# Gallium-doped crystals and their density of states near the Fermi level, substitution energy, distance to the site's neighbours and change in volume per atom

We worked through 12 gallium-doped crystals in the unnamed code, computing the density of states near the Fermi level, substitution energy, distance to the site's neighbours and change in volume per atom of each with r2SCAN+rVV10, and the results went into the table below.

```json
[
  {"crystal": "SnO", "crystal structure": "P4/nmm", "defect": "Ga-doped, cell of 32 atoms", "DOS within 0.4 eV of the Fermi level (states/eV per atom)": 0.08, "substitution energy (eV)": 0.41, "mean distance to neighbours (Å)": 2.14, "change in volume (%)": -2.90},
  {"crystal": "Ge2SnSb2Te6", "crystal structure": "R3m", "defect": "Ga-doped, cell of 33 atoms", "DOS within 0.4 eV of the Fermi level (states/eV per atom)": 0.18, "substitution energy (eV)": -0.40, "mean distance to neighbours (Å)": 2.87, "change in volume (%)": -0.54},
  {"crystal": "Al5Mo", "crystal structure": "R-3c", "defect": "Ga-doped, cell of 48 atoms", "DOS within 0.4 eV of the Fermi level (states/eV per atom)": 0.24, "substitution energy (eV)": 0.33, "mean distance to neighbours (Å)": 2.78, "change in volume (%)": 0.01},
  {"crystal": "AlFeCo2", "crystal structure": "Heusler", "defect": "Ga-doped, cell of 32 atoms", "DOS within 0.4 eV of the Fermi level (states/eV per atom)": 0.38, "substitution energy (eV)": 0.50, "mean distance to neighbours (Å)": 2.45, "change in volume (%)": 0.06},
  {"crystal": "Ti3NbSi2Ge2", "crystal structure": "Pm", "defect": "Ga-doped, cell of 32 atoms", "DOS within 0.4 eV of the Fermi level (states/eV per atom)": 0.53, "substitution energy (eV)": 0.20, "mean distance to neighbours (Å)": 2.82, "change in volume (%)": 0.28},
  {"crystal": "CaNiGe", "crystal structure": "P4/nmm", "defect": "Ga-doped, cell of 24 atoms", "DOS within 0.4 eV of the Fermi level (states/eV per atom)": 0.71, "substitution energy (eV)": 0.38, "mean distance to neighbours (Å)": 2.42, "change in volume (%)": 0.45},
  {"crystal": "Cr3Si", "crystal structure": "Pm-3n", "defect": "Ga-doped, cell of 32 atoms", "DOS within 0.4 eV of the Fermi level (states/eV per atom)": 0.64, "substitution energy (eV)": 1.21, "mean distance to neighbours (Å)": 2.53, "change in volume (%)": 0.58},
  {"crystal": "AlCo2Si2", "crystal structure": "P-3m1", "defect": "Ga-doped, cell of 45 atoms", "DOS within 0.4 eV of the Fermi level (states/eV per atom)": 0.36, "substitution energy (eV)": 0.61, "mean distance to neighbours (Å)": 2.58, "change in volume (%)": 0.59},
  {"crystal": "HfNi2Si2", "crystal structure": "I4/mmm", "defect": "Ga-doped, cell of 25 atoms", "DOS within 0.4 eV of the Fermi level (states/eV per atom)": 0.53, "substitution energy (eV)": 0.94, "mean distance to neighbours (Å)": 2.32, "change in volume (%)": 0.85},
  {"crystal": "LaNi2SiSn", "crystal structure": "I4mm", "defect": "Ga-doped, cell of 25 atoms", "DOS within 0.4 eV of the Fermi level (states/eV per atom)": 0.68, "substitution energy (eV)": 0.38, "mean distance to neighbours (Å)": 2.54, "change in volume (%)": 0.92},
  {"crystal": "NiIr2RuSi8", "crystal structure": "Cmmm", "defect": "Ga-doped, cell of 24 atoms", "DOS within 0.4 eV of the Fermi level (states/eV per atom)": 0.26, "substitution energy (eV)": 2.50, "mean distance to neighbours (Å)": 2.58, "change in volume (%)": 1.48},
  {"crystal": "MgB2", "crystal structure": "P6/mmm", "defect": "Ga-doped, cell of 72 atoms", "DOS within 0.4 eV of the Fermi level (states/eV per atom)": 0.21, "substitution energy (eV)": 2.14, "mean distance to neighbours (Å)": 2.01, "change in volume (%)": 2.05}
]
```

We saw substitution energy follow change in volume per atom in the main, so that a larger change in volume per atom usually went with a higher substitution energy. One exception was Ga-doped Ti3NbSi2Ge2 against Ga-doped SnO. Ga-doped Ti3NbSi2Ge2 had the larger change in volume per atom (0.28 % against -2.90 %), yet its substitution energy was lower, 0.20 eV against 0.41 eV. Ga-doped LaNi2SiSn and Ga-doped Cr3Si broke the pattern too: Ga-doped LaNi2SiSn had the larger change in volume per atom, 0.92 % against 0.58 %, yet its substitution energy was lower, 0.38 eV against 1.21 eV. The defects were neutral, and their energies were for atoms exchanged with the pure elements.